### Elastic constant C44 and Debye temperature of crystals that contain caesium

Below are the elastic constant C44 and Debye temperature of 13 crystals that contain caesium. All values were calculated with PBEsol, using the unnamed code.

| crystal | C44 (GPa) | elastic Debye temperature (K) |
|---|---|---|
| Cs2PtI4 (P4/mmm) | 6 | 93.24 |
| Cs2ZrI6 (Fm-3m) | 8 | 105.13 |
| CsSnI3 (cubic perovskite) | 4 | 125.64 |
| Cs2GePbI6 (Fm-3m) | 5 | 129.59 |
| Cs3K2AgSb2 (R-3m) | 5 | 133.84 |
| Cs4TiGeCl12 (R-3m) | 6 | 144.26 |
| Cs2AuPBr6 (P4/mmm) | 9 | 171.34 |
| CsClO3 (R3m) | 8 | 183.63 |
| Cs2LiLaF6 (Fm-3m) | 20 | 195.94 |
| Cs2Sn2O3 (R-3m) | 10 | 210.71 |
| CsSnF3 (cubic perovskite) | 12 | 229.13 |
| CsLuS2 (R-3m) | 29 | 250.80 |
| Cs2TaNbO6 (P4/mmm) | 115 | 551.17 |

In the table, Cs2TaNbO6 has the highest Debye temperature, at 551.17 K, and Cs2PtI4 has the lowest Debye temperature, at 93.24 K. A higher elastic constant C44 generally goes with a higher Debye temperature. Cs2ZrI6 and Cs3K2AgSb2 run against this tendency. Cs2ZrI6 has the higher elastic constant C44, 8 GPa against 5 GPa, but its Debye temperature, 105.13 K, is lower than the 133.84 K of Cs3K2AgSb2.